Results for crystals of space group Fmmm that contain sulfur: density, formation energy and lattice parameter a

Below are the density, formation energy and lattice parameter a of 6 crystals of space group Fmmm that contain sulfur. All values were calculated at the PBEsol level with VASP 6.6.1.

| crystal | density (g/cm³) | formation energy (eV/atom) | a (Å) |
|---|---|---|---|
| Rb2Co3S4 | 4.1 | -0.7316 | 5.634 |
| Rb2Ni3S4 | 4.1 | -0.7718 | 5.807 |
| Cs2PtSn2S4 | 4.7 | -0.5889 | 5.954 |
| Rb2Cu3S4 | 3.9 | -0.4926 | 6.106 |
| PdPt3S4 | 9.3 | -0.4446 | 6.936 |
| Hg2TeS | 9.2 | 0.1192 | 7.318 |

Rb2Co3S4 shows the smallest lattice parameter a (5.634 Å), and Hg2TeS the largest (7.318 Å). The formation energy and the lattice parameter a broadly rise together. Crystals with a higher formation energy mostly also have a larger lattice parameter a.

One departure from the trend: Rb2Co3S4 has a higher formation energy than Rb2Ni3S4 (-0.7316 eV/atom versus -0.7718 eV/atom), while its lattice parameter a is smaller (5.634 Å versus 5.807 Å). For the 3 crystals that contain rubidium, the lattice parameter a averages 5.849 Å. The remaining crystals average 6.736 Å.